The table holds the elastic constant C12, Poisson's ratio and shear modulus of 8 crystals that contain hafnium. All values are my own calculations with rSCAN, run in VASP 6.6.1.

| crystal | C12 (GPa) | Poisson's ratio | shear modulus (GPa) |
|---|---|---|---|
| HfSiC2 (P3m1) | 100.60 | 0.323 | 70 |
| HfPbO3 (cubic perovskite) | 98.13 | 0.276 | 97 |
| HfPtGe (half-Heusler) | 133.86 | 0.319 | 68 |
| HfPtSi (half-Heusler) | 139.27 | 0.315 | 74 |
| HfRu (CsCl type) | 110.81 | 0.282 | 108 |
| HfNF (half-Heusler) | 104.19 | 0.321 | 97 |
| HfPt (CsCl type) | 179.32 | 0.414 | 36 |
| HfN (rock salt) | 121.47 | 0.254 | 173 |

In this set the Poisson's ratio is lowest for HfN (0.254) and highest for HfPt (0.414). Where the shear modulus is higher, the Poisson's ratio tends to be lower, with some exceptions. An exception I find is HfNF, whose shear modulus (97 GPa) is higher than that of HfPtSi (74 GPa) while its Poisson's ratio (0.321) is higher than that of HfPtSi (0.315).